# A table of density of states near the Fermi level and Fermi velocity for crystals that contain carbon

For 10 crystals that contain carbon we calculated the density of states near the Fermi level and Fermi velocity with PBE, using Elk, and the results are collected in the table below. Before the calculations, the structures were relaxed with a different method, r2SCAN. The mean atomic mass listed in the table is taken from the formula rather than from the calculations.

| crystal | structure | DOS within 0.2 eV of the Fermi level (states/eV per atom) | mean Fermi velocity (×10⁵ m/s) | mean atomic mass (u) |
|---|---|---|---|---|
| TaRuCN | P4/mmm | 0.68 | 3.9 | 77 |
| TaC | rock salt | 0.32 | 9.5 | 96 |
| HfNbC | R3m | 0.66 | 3.8 | 94 |
| HfNbCN | P4/mmm | 0.35 | 8.2 | 74 |
| TaC | P6_3/mmc | 0.44 | 6.0 | 96 |
| TaVCN | P4/mmm | 0.56 | 5.1 | 64 |
| TaNbCN | P4/mmm | 0.41 | 8.2 | 75 |
| TaNbC2 | P-6m2 | 0.45 | 5.9 | 74 |
| TiNbC | R3m | 0.75 | 3.2 | 51 |
| Nb2CN | P4/mmm | 0.45 | 7.6 | 53 |

Of all the crystals listed, TaC (rock salt) has the highest Fermi velocity (9.5 ×10⁵ m/s) and TiNbC the lowest (3.2 ×10⁵ m/s). On the whole, crystals with a higher density of states near the Fermi level tend to have a lower Fermi velocity, although the trend is not without exceptions. TaRuCN and HfNbC run against this tendency. Although the density of states near the Fermi level of TaRuCN is higher, 0.68 states/eV per atom as against 0.66 states/eV per atom, its Fermi velocity (3.9 ×10⁵ m/s) is higher than that of HfNbC (3.8 ×10⁵ m/s).

Some of these crystals exist only on paper, and calculations like these do not show which of them can be made.